Calculations with LDA in CP2K give the density of states near the Fermi level and work function of the 12 films that contain germanium collected in the table. The geometries were not relaxed with the method used here but beforehand with PBEsol.

```
crystal            crystal structure                    film  DOS within 0.2 eV of the Fermi level (states/eV per atom)  work function (eV)
MoSiGe(110)                     I4mm                   9.2 Å                                                       0.54                4.64
LaTiGe2(001)                    Cmcm                   8.3 Å                                                       1.08                3.52
MgMnGe(100)                   P4/nmm                   9.6 Å                                                       0.73                4.24
Si5Ge4C(11-20)                   R3m                   7.5 Å                                                       0.25                4.82
TiVGe4(110)                     F222                   8.5 Å                                                       0.83                4.15
TiGe2(100)                      Fddd                   6.2 Å                                                       0.86                4.05
TiVSi2Ge2(110)                  F222                  10.3 Å                                                       0.67                4.30
Si3GeC2(100)                   I-4m2                   8.2 Å                                                       0.18                4.64
Ni2SiGe(010)                  Pmc2_1                  17.0 Å                                                       0.43                4.45
La5Al3Ga2Ge5(110)                  –  8 Å, Ga at the surface                                                       0.46                3.74
Si4GeC(11-20)                   P3m1                   7.2 Å                                                       0.24                4.80
TiSiGe(100)                     Fdd2                   3.7 Å                                                       0.65                4.07
```

By and large, the density of states near the Fermi level falls as the work function rises in this table, so that a larger work function usually means a lower density of states near the Fermi level. An exception is MgMnGe(100): its work function is larger than that of La5Al3Ga2Ge5(110) (4.24 eV against 3.74 eV), yet its density of states near the Fermi level is higher (0.73 states/eV per atom against 0.46 states/eV per atom). Dividing the table into the 3 crystals that contain carbon and those that do not gives mean density of states near the Fermi level values of 0.22 states/eV per atom and 0.69 states/eV per atom respectively.